Computed volume per atom, longitudinal speed of sound and density for crystals that contain tin

The table below holds the volume per atom, longitudinal speed of sound and density of 6 crystals that contain tin, obtained from PBEsol calculations performed in CP2K 2026.2.

| crystal | structure | volume per atom (Å³) | longitudinal speed of sound (km/s) | density (g/cm³) |
|---|---|---|---|---|
| Ca6SiSnN2 | Fm-3m | 22.454 | 6.030 | 3.1 |
| GeSn | wurtzite | 29.858 | 3.952 | 5.3 |
| SnPbSeS | R3m | 26.877 | 3.810 | 6.7 |
| SnTe | R3m | 32.547 | 3.631 | 6.3 |
| CsSnBr3 | cubic perovskite | 39.820 | 2.872 | 4.1 |
| SnPb3 | Cu3Au type | 30.828 | 2.508 | 10.0 |

A larger volume per atom mostly goes with a lower longitudinal speed of sound. The trend does not hold for GeSn and SnPbSeS. Although the volume per atom of GeSn is larger (29.858 Å³ versus 26.877 Å³), its longitudinal speed of sound, 3.952 km/s, is higher than that of SnPbSeS, 3.810 km/s. Ca6SiSnN2 has the highest longitudinal speed of sound in the table at 6.030 km/s, while SnPb3 has the lowest at 2.508 km/s.